### The density, minimum optical phonon frequency, effective electron mass and mean nearest-neighbour distance of crystals that contain sodium

The table below lists the density, minimum optical phonon frequency, effective electron mass and mean nearest-neighbour distance of 10 crystals that contain sodium. I calculated all values with PBEsol in GPAW.

| crystal | structure | density (g/cm³) | min. optical phonon at Γ (cm⁻¹) | electron mass (mₑ) | mean nearest-neighbour distance (Å) |
|---|---|---|---|---|---|
| NaAlH4 | P4_2/nmc | 1.2 | −369.46 | 0.6 | 1.776 |
| Na2LiS3 | Amm2 | 2.1 | −111.37 | 0.3 | 2.449 |
| Na2CaSe2 | Ibam | 2.7 | −70.49 | 0.3 | 2.818 |
| NaSbF6 | Fm-3m | 2.9 | −35.58 | 0.9 | 1.944 |
| Na3InF6 | Fm-3m | 3.3 | −133.68 | 0.6 | 2.255 |
| CsNaF2 | P4/mmm | 3.7 | −165.89 | 0.5 | 2.771 |
| NaAlTe2 | I-42d | 3.8 | 33.67 | 0.2 | 2.737 |
| Rb2NaAlF6 | Fm-3m | 3.9 | 94.94 | 0.5 | 2.106 |
| NaCu3O2 | R-3m | 4.7 | 61.50 | 3.2 | 1.888 |
| NaSbTe2 | R-3m | 5.4 | 81.73 | 0.1 | 3.095 |

I find the highest minimum optical phonon frequency for Rb2NaAlF6, 94.94 cm⁻¹, and the lowest for NaAlH4, −369.46 cm⁻¹. Crystals with a higher minimum optical phonon frequency mostly have a higher density as well. Compare Na2CaSe2 with CsNaF2. Although Na2CaSe2 has the higher minimum optical phonon frequency, −70.49 cm⁻¹ against −165.89 cm⁻¹, its density of 2.7 g/cm³ is lower than that of CsNaF2, 3.7 g/cm³.

I follow the usual convention here and write imaginary phonon frequencies as negative numbers. Any negative value in the table therefore marks a structure that is not stable in this form.